### Table: onset of strong absorption, extinction coefficient at 193 nm, median optical transition energy and extinction coefficient at 589 nm of crystals of space group Pm

This table gives calculated values of the onset of strong absorption, extinction coefficient at 193 nm, median optical transition energy and extinction coefficient at 589 nm for 7 crystals of space group Pm. All calculations were carried out with r2SCAN (shifted to the HSE06 gap) in VASP.

```
crystal      onset of absorption above 10 per μm (eV)  extinction coefficient at 193 nm  median optical transition energy (eV)  extinction coefficient at 589 nm
Al3Ga5C6                                        3.584                               2.2                                    6.2                             0.004
Al3GaC3                                         4.080                               2.3                                    6.7                             0.000
AlGa4In3As8                                     2.512                               2.9                                    4.4                             0.256
Si3Sn3N8                                        4.355                               0.7                                    9.5                             0.000
AlGa4In3P8                                      3.202                               3.0                                    5.2                             0.040
AlGa7C6                                         3.274                               2.1                                    5.9                             0.006
AlGa4In3N8                                      3.271                               1.1                                    8.0                             0.054
```

If the crystals are compared in pairs, the one with the higher onset of strong absorption usually has the lower extinction coefficient at 589 nm. AlGa4In3N8 and AlGa4In3P8 go against this tendency. The onset of strong absorption is higher for AlGa4In3N8 (3.271 eV) than for AlGa4In3P8 (3.202 eV), whereas the extinction coefficient at 589 nm of AlGa4In3N8, 0.054, is higher than that of AlGa4In3P8, 0.040. For the 3 crystals that contain indium, the mean extinction coefficient at 589 nm comes to 0.117. For all other crystals it is 0.003. The extinction coefficient at 589 nm does not change in one direction along the series AlGa4In3N8 0.054, AlGa4In3P8 0.040, AlGa4In3As8 0.256, even though only one element is replaced down its group.